### Computed density and lattice parameter a in crystals of the Cu3Au type

The table lists 13 crystals of the Cu3Au type with their density and lattice parameter a, all calculated with EAM in LAMMPS.

| crystal | density (g/cm³) | a (Å) |
|---|---|---|
| FeAu3 | 17.3 | 3.958 |
| AgAu3 | 17.3 | 4.066 |
| TaCo3 | 12.0 | 3.668 |
| Fe3W | 12.0 | 3.654 |
| TaMo3 | 11.2 | 4.106 |
| AlPb3 | 9.8 | 4.784 |
| MgPb3 | 9.6 | 4.814 |
| TiAg3 | 8.9 | 4.105 |
| Co3Cu | 8.8 | 3.561 |
| AlCu3 | 7.5 | 3.632 |
| Zr3Cu | 7.0 | 4.311 |
| Al3Pb | 5.6 | 4.416 |
| Ti3Cu | 5.3 | 4.031 |

Of the crystals in the table, MgPb3 has the largest lattice parameter a, 4.814 Å, and Co3Cu the smallest, 3.561 Å. In this table the lattice parameter a and the density show no clear relation. A similar lattice parameter a does not mean a similar density: AgAu3 and Ti3Cu have lattice parameters a of 4.066 Å and 4.031 Å but densities of 17.3 g/cm³ and 5.3 g/cm³.